# Summary: mean nearest-neighbour distance, surface energy and work function of films that contain osmium

The table lists the mean nearest-neighbour distance, surface energy and work function of 8 films that contain osmium, which I calculated with PBEsol in VASP 6.6.1.

| crystal | crystal structure | film | mean nearest-neighbour distance (Å) | surface energy (J/m²) | work function (eV) |
|---|---|---|---|---|---|
| OsSbSe(001) | P2_1/c | 5.9 Å | 2.45 | 1.195 | 4.654 |
| OsO2(100) | rutile | 6.7 Å | 1.94 | 2.052 | 5.387 |
| OsSb2(100) | Pnnm | 8.9 Å | 2.57 | 2.064 | 4.606 |
| YOs2(10-10) | P6_3/mmc | 4.5 Å | 2.65 | 2.347 | 3.184 |
| LuOs2Si2(100) | I4/mmm | 6.2 Å | 2.49 | 2.652 | 4.582 |
| BeOs2Si(110) | Heusler | 6.1 Å | 2.44 | 2.670 | 5.099 |
| OsSi(001) | P2_13 | 4.7 Å | 2.42 | 2.745 | 5.047 |
| OsB2(100) | Pmmn | 4.3 Å | 1.88 | 3.058 | 5.110 |

The largest mean nearest-neighbour distance I found is that of YOs2(10-10) (2.65 Å). The smallest mean nearest-neighbour distance is that of OsB2(100) (1.88 Å). The mean nearest-neighbour distance and the work function tend to run against each other: a larger mean nearest-neighbour distance mostly comes with a smaller work function. One exception is OsO2(100): its mean nearest-neighbour distance is larger than that of OsB2(100) (1.94 Å against 1.88 Å), yet its work function is larger (5.387 eV against 5.110 eV).